# Table of shear modulus, volume per atom and Poisson's ratio for crystals of space group P2/m

The table lists the shear modulus, volume per atom and Poisson's ratio of 10 crystals of space group P2/m, calculated with PET-OMAD-S in UPET.

\begin{tabular}{lrrr}
\hline
crystal & shear modulus (GPa) & volume per atom (Å³) & Poisson's ratio \\
\hline
HfTaNb2N4 & 156.2 & 10.7 & 0.281 \\
Zr2HfTiN4 & 137.0 & 11.1 & 0.266 \\
Y6ScGaN8 & 99.7 & 13.3 & 0.252 \\
YScIn2N4 & 92.9 & 12.6 & 0.276 \\
PtSnO4 & 86.4 & 11.5 & 0.316 \\
TiNbMo4 & 71.8 & 15.6 & 0.349 \\
TaNbSb4 & 68.3 & 22.2 & 0.232 \\
Al2CuAg & 51.6 & 14.7 & 0.301 \\
Ti4Sb2AsP & 49.9 & 18.3 & 0.302 \\
CsRbCd8As6 & 18.5 & 27.0 & 0.283 \\
\hline
\end{tabular}

As a rule, the shear modulus is lower where the volume per atom is larger, with some exceptions. One exception is Y6ScGaN8. It has a larger volume per atom than PtSnO4, 13.3 Å³ against 11.5 Å³, but a higher shear modulus, 99.7 GPa against 86.4 GPa.